## Computed density and mean nearest-neighbour distance for a set of crystals that contain indium

We calculated the density and mean nearest-neighbour distance of 16 crystals that contain indium with LDA, using GPAW, and collect the results in the table below. Unlike the other columns, the mean atomic mass does not result from the calculations and is obtained from the formula alone.

| crystal | mean atomic mass (u) | density (g/cm³) | mean nearest-neighbour distance (Å) |
|---|---|---|---|
| La2GaInAg4 (R-3m) | 111.7 | 8.793 | 2.993 |
| ScIn3Te4 (I-42m) | 112.5 | 6.418 | 2.944 |
| InAu (P6/mmm) | 155.9 | 11.863 | 2.835 |
| LuInPd2 (Heusler) | 125.7 | 11.918 | 2.833 |
| TiInAu2 (Heusler) | 139.2 | 13.426 | 2.817 |
| In2TeS (Ama2) | 97.3 | 6.134 | 2.743 |
| InAlSb2 (F-43m) | 96.3 | 5.218 | 2.682 |
| AlInSe3 (P6_3/mmc) | 75.7 | 5.380 | 2.530 |
| Ga2In2As3P (Pm) | 78.1 | 5.407 | 2.446 |
| AlInAsP (Pmm2) | 61.9 | 4.402 | 2.430 |
| ScInN2 (P4/nmm) | 46.9 | 6.769 | 2.206 |
| ScGa2In3N6 (C2/m) | 51.1 | 7.711 | 2.174 |
| GaInO3 (R3m) | 46.5 | 6.580 | 2.020 |
| InAlN2 (Pmn2_1) | 42.5 | 5.683 | 1.934 |
| In2Si2O7 (C2/m) | 36.2 | 5.119 | 1.716 |
| AlIn2B3N6 (P31m) | 31.1 | 5.525 | 1.668 |

The mean atomic mass and the mean nearest-neighbour distance are positively correlated: where the mean atomic mass is higher, the mean nearest-neighbour distance is usually larger too. Comparing TiInAu2 and La2GaInAg4 shows a deviation from this behaviour, since TiInAu2 combines a higher mean atomic mass (139.2 u against 111.7 u) with a mean nearest-neighbour distance that is smaller (2.817 Å against 2.993 Å).

Calculations of this kind do not show whether all of these crystals can be made, and some of them exist only on paper.